Listed below are the effective hole mass and effective electron mass of 11 crystals that contain silicon. All values were calculated with RPBE in SIESTA 5.4.2. All crystal structures were relaxed beforehand with PBEsol. The calculations leave open whether all of these crystals can be made, and some of them exist only on paper.

| crystal | hole mass (mₑ) | electron mass (mₑ) |
|---|---|---|
| Si4PbC5 (P3m1) | 0.6 | 0.52 |
| Sc2ZnSiO6 (P-6m2) | 1.0 | 0.59 |
| Si3GeO8 (Immm) | 1.3 | 0.46 |
| SiGe3O8 (Immm) | 1.3 | 0.31 |
| Zr3Si2GeN8 (Pm) | 1.4 | 0.46 |
| Hf3Si2GeN8 (Pm) | 1.6 | 0.40 |
| TiNi4SiO8 (F-43m) | 1.6 | 1.88 |
| Li4ZrTiSi2O10 (P4mm) | 1.6 | 2.04 |
| SnSiO4 (I4_1/amd) | 2.3 | 0.31 |
| Si4GeSnO12 (C2) | 3.6 | 0.82 |
| SnSiO4 (P2_1) | 4.7 | 0.58 |

No clear relation between effective hole mass and effective electron mass appears in these data.